### Band gap and lattice parameter c for a set of crystals of space group P3m1 that contain iodine

The table lists band gap and lattice parameter c for 7 crystals of space group P3m1 that contain iodine. All values were calculated with PBEsol in Quantum ESPRESSO 7.5.

| crystal | band gap (eV) | c (Å) |
|---|---|---|
| Mg2AsI | 1.55 | 7.185 |
| Ca2BiI | 1.45 | 8.058 |
| Ag2ICl | 0.81 | 7.060 |
| AlTlPt4P3I3 | 0.00 | 5.530 |
| Ni2PI | 0.00 | 6.427 |
| Ca2SbI | 1.56 | 8.032 |
| Zn2PI | 0.74 | 7.112 |

- Ca2BiI has the largest lattice parameter c in the table, at 8.058 Å. AlTlPt4P3I3 has the smallest, at 5.530 Å.
- Crystals with a larger lattice parameter c mostly have a larger band gap as well.
- The tendency does not hold for Ca2BiI and Mg2AsI. Ca2BiI has a larger lattice parameter c (8.058 Å vs. 7.185 Å). Its band gap is nonetheless smaller (1.45 eV vs. 1.55 eV).
- Averaged over the 3 crystals that contain phosphorus, the lattice parameter c is 6.356 Å. The remaining crystals give 7.584 Å.
- With a lattice parameter c of 7.185 Å, Mg2AsI nearly matches Zn2PI at 7.112 Å. The band gap is 1.55 eV for Mg2AsI but 0.74 eV for Zn2PI.